# Point defects in crystals that contain selenium: substitution energy and distance to the site's neighbours

The table lists substitution energy and distance to the site's neighbours for 17 point defects in crystals that contain selenium, calculated with PBEsol in the unnamed plane-wave code.

| crystal | crystal structure | defect | substitution energy (eV) | mean distance to neighbours (Å) |
|---|---|---|---|---|
| Cu2GeSe2S | Cmc2_1 | N-doped, cell of 36 atoms | 1.19 | 1.9365 |
| Zn3Ga2Se6 | R3 | S-doped, cell of 33 atoms | -0.30 | 2.3571 |
| InCuSe2 | I-42d | Mo-doped, cell of 32 atoms | 2.40 | 2.4340 |
| Mg2GaCuSe4 | I-42m | As-doped, cell of 40 atoms | 2.02 | 2.4649 |
| BeCd5Se3S3 | P3m1 | P-doped, cell of 48 atoms | 2.16 | 2.4707 |
| CdSe | wurtzite | Cr-doped, cell of 36 atoms | 1.59 | 2.4731 |
| Zn3Cd2Se4S | R3m | Mg-doped, cell of 40 atoms | -1.48 | 2.4793 |
| Cu2ZnSnSe4 | I-42m | Zr-doped, cell of 40 atoms | -1.76 | 2.5528 |
| ZnCu2GeSe4 | I-42m | In-doped, cell of 32 atoms | 0.64 | 2.6179 |
| Cu3PSe4 | Pmn2_1 | I-doped, cell of 32 atoms | 0.60 | 2.6705 |
| Zn5Te4Se | R3m | Ag-doped, cell of 40 atoms | 1.17 | 2.6859 |
| PbSe | rock salt | V-doped, cell of 32 atoms | 1.08 | 2.6927 |
| ScZrAgSe4 | Imma | Te-doped, cell of 56 atoms | 0.81 | 2.8176 |
| Ag2HgSnTe2Se2 | Fmm2 | Bi-doped, cell of 32 atoms | 0.44 | 2.8843 |
| GaInCuAgSe4 | I-4 | Pb-doped, cell of 32 atoms | 1.14 | 2.8854 |
| MgSe | wurtzite | Bi-doped, cell of 48 atoms | 3.55 | 2.9265 |
| K2Ag8Te3Se3 | Pmm2 | Rb-doped, cell of 32 atoms | -0.03 | 3.8902 |

No clear relation between distance to the site's neighbours and substitution energy is seen in this table. Of the crystals listed, 4 contain silver. Their mean distance to the site's neighbours is 3.1194 Å, against 2.5201 Å for the others. The largest distance to the site's neighbours in the table belongs to Rb-doped K2Ag8Te3Se3 (3.8902 Å), the smallest to N-doped Cu2GeSe2S (1.9365 Å). Each defect is neutral, and the reference for its energy is the pure elements with which atoms are exchanged.